For 11 crystals of four elements, the following table gives the volume per atom and maximum atomic spin moment as calculated with PBE in VASP.

```
crystal      structure  volume per atom (Å³)  max. spin moment of an atom (μB)
LaMnSbO         P4/nmm                 21.21                              3.44
MnZn5Ir6C3        Pmma                 12.60                              2.29
LuMn3NiB        P6/mmm                 12.97                              2.03
HfV2MoS8          Cmmm                 19.30                              0.90
CdCoC2S6           R-3                 17.36                              0.74
La3TiAl2O9       P-3m1                 11.53                              0.63
NiCu2SnS4        I-42m                 19.40                              0.58
Zn2CdCuO4         Amm2                 14.00                              0.51
Ti3Cr2Al2C3       R-3m                 12.11                              0.03
Rb4NiAu6Si2       R-3m                 26.08                              0.00
Cd3NiCuP10         R3m                 19.52                              0.00
```

We find no clear connection between the volume per atom and the maximum atomic spin moment of these crystals.

PBE usually gives volumes slightly larger than measured, and so densities slightly too low.